For 11 sheets that contain tellurium we calculated the layer spacing and mean nearest-neighbour distance with MACE-MPA-0+D3(BJ) in MACE 0.3.16, and the table collects the results.

```
crystal                              form  layer spacing (Å)  mean nearest-neighbour distance (Å)
Bi2Sb4Te9                        2 layers             10.070                                3.039
InBi4SbTe9                       2 layers             10.110                                3.039
Sb2Te3                           3 layers              9.943                                3.031
Bi3SbTe5Se                       2 layers             10.113                                3.013
BiSbTe2Se         turned 180°, Te over Te             10.076                                2.982
BiAsTe2Se                        2 layers              9.797                                2.918
HgPbTe2              parallel, Te over Te              9.024                                2.899
Sc2Sb2Te5Se                      2 layers             10.101                                2.886
ScSbTeSe2            parallel, Te over Sb              9.747                                2.805
GaInTeSe             parallel, Se over Te              9.038                                2.640
WTeS         turned 180°, S over a hollow              6.429                                2.527
```

Roughly speaking, the crystals that have the larger mean nearest-neighbour distance are also the ones with the larger layer spacing, though there are exceptions. Sb2Te3 and Sc2Sb2Te5Se go against the trend. Sb2Te3 has the larger mean nearest-neighbour distance of the two (3.031 Å versus 2.886 Å), but its layer spacing of 9.943 Å is smaller than the 10.101 Å we get for Sc2Sb2Te5Se.